This page lists the entropy at 298 K, elastic constant C11, linear thermal expansion coefficient at 300 K and volume per atom of 11 elemental crystals. I calculated all values with r2SCAN in VASP.

```
crystal  structure  entropy at 298 K (J/(K·mol of atoms))  C11 (GPa)  linear thermal expansion at 300 K (×10⁻⁶/K)  volume per atom (Å³)
Re             hcp                                   37.3        648                                          5.8                  14.7
Ir             hcp                                   37.8        646                                          7.0                  14.4
Ir             fcc                                   35.7        634                                          6.4                  14.3
Ru             hcp                                   28.0        613                                          6.0                  13.5
Mo             bcc                                   28.5        497                                          4.9                  15.7
Rh             fcc                                   31.7        453                                          8.2                  13.8
Pt             fcc                                   42.1        331                                          9.2                  15.3
Pd             fcc                                   37.4        217                                         11.6                  15.0
Ge         diamond                                   31.2        128                                          6.3                  22.9
Pb             fcc                                   66.2         53                                         30.6                  31.2
Te          P3_121                                   50.6         21                                         29.1                  36.1
```

Of all entries, Pb has the highest entropy at 298 K, at 66.2 J/(K·mol of atoms), and Ru has the lowest, at 28.0 J/(K·mol of atoms). Where the entropy at 298 K is higher, the linear thermal expansion coefficient at 300 K is usually larger too. Re does not fit the trend. Compared with Rh, its entropy at 298 K is higher (37.3 J/(K·mol of atoms) against 31.7 J/(K·mol of atoms)), while its linear thermal expansion coefficient at 300 K is smaller (5.8 ×10⁻⁶/K against 8.2 ×10⁻⁶/K).